## Calculated band gap and electron affinity for films with (11-20) faces

This table covers 9 films with (11-20) faces. For each, the band gap and electron affinity were computed with PBEsol. Quantum ESPRESSO was used.

| crystal | crystal structure | film | band gap (eV) | electron affinity (eV) |
|---|---|---|---|---|
| Al3Ga2As3P2(11-20) | R3m | 5.9 Å | 0.257 | 5.1 |
| ZnHg4Se5(11-20) | R3m | 8.5 Å | 0.696 | 4.7 |
| In2SbP(11-20) | R3m | 6.6 Å | 0.268 | 4.6 |
| MgAl2Si2(11-20) | P-3m1 | 4.1 Å | 0.274 | 4.3 |
| Zn3SeS2(11-20) | P3m1 | 7.7 Å | 2.255 | 3.7 |
| LiNbO3(11-20) | R-3 | 5.2 Å | 3.691 | 3.5 |
| Al2O3(11-20) | R3m | 9.1 Å | 3.337 | 3.4 |
| Y2ScInN4(11-20) | R3m | 8.4 Å | 0.714 | 2.7 |
| MgSiN2(11-20) | R-3m | 5.7 Å | 2.194 | 2.5 |

Crystals with a larger band gap mostly have a smaller electron affinity. This is a tendency, not a strict rule. Against this tendency, the electron affinity of LiNbO3(11-20) (3.5 eV) is larger than that of MgSiN2(11-20) (2.5 eV), although LiNbO3(11-20) has a larger band gap (3.691 eV against 2.194 eV). Of all entries, the band gap of LiNbO3(11-20) is largest (3.691 eV). That of Al3Ga2As3P2(11-20) is smallest (0.257 eV).